# Results for silicon vacancies in crystals that contain silicon: maximum shift of a host atom and outward shift of the neighbours

Here we collect maximum shift of a host atom and outward shift of the neighbours of 12 silicon vacancies in crystals that contain silicon, each value calculated with PBEsol using the unnamed plane-wave code.

```
crystal   crystal structure                                                      defect  max. shift of a host atom (Å)  mean outward shift of neighbours (Å)
Si4Sn3                  R3m                  Si vacancy (site 8 of 8), cell of 41 atoms                           1.98                                 -0.45
YTaSi2O8              I-4m2                  Si vacancy (site 1 of 2), cell of 35 atoms                           0.52                                 -0.26
Si11Ge3                  Cm                 Si vacancy (site 9 of 11), cell of 55 atoms                           0.47                                 -0.35
Si14SnC               P-42m                  Si vacancy (site 5 of 5), cell of 31 atoms                           0.45                                 -0.33
Si9GeSn2               P31m  Si vacancy (next to 1 Ge, 1 Si and 2 Sn), cell of 35 atoms                           0.43                                 -0.31
Si3Ge                  P3m1                  Si vacancy (site 2 of 9), cell of 47 atoms                           0.32                                 -0.27
Ba2SrSi6                P-1                  Si vacancy (site 1 of 3), cell of 35 atoms                           0.29                                 -0.18
Si3SnO8                C2/m                  Si vacancy (site 2 of 2), cell of 47 atoms                           0.17                                  0.12
SiGe3O8                C2/m                                Si vacancy, cell of 47 atoms                           0.16                                  0.12
Si2C3                   R3m                  Si vacancy (site 1 of 4), cell of 39 atoms                           0.12                                  0.12
NiSi                  P2_13                                Si vacancy, cell of 31 atoms                           0.11                                  0.07
Ni2Si3             P6_3/mmc                  Si vacancy (6-fold site), cell of 39 atoms                           0.05                                  0.05
```

The table shows the outward shift of the neighbours mostly running against the maximum shift of a host atom: larger maximum shift of a host atom, smaller outward shift of the neighbours. Compare the Si vacancy in Si3SnO8 with the Si vacancy in Ni2Si3: the maximum shift of a host atom of the Si vacancy in Si3SnO8 is larger (0.17 Å against 0.05 Å), and still its outward shift of the neighbours is larger, at 0.12 Å against 0.05 Å. The Si vacancy in Si4Sn3 has the largest maximum shift of a host atom in the table, at 1.98 Å, and the Si vacancy in Ni2Si3 the smallest, at 0.05 Å.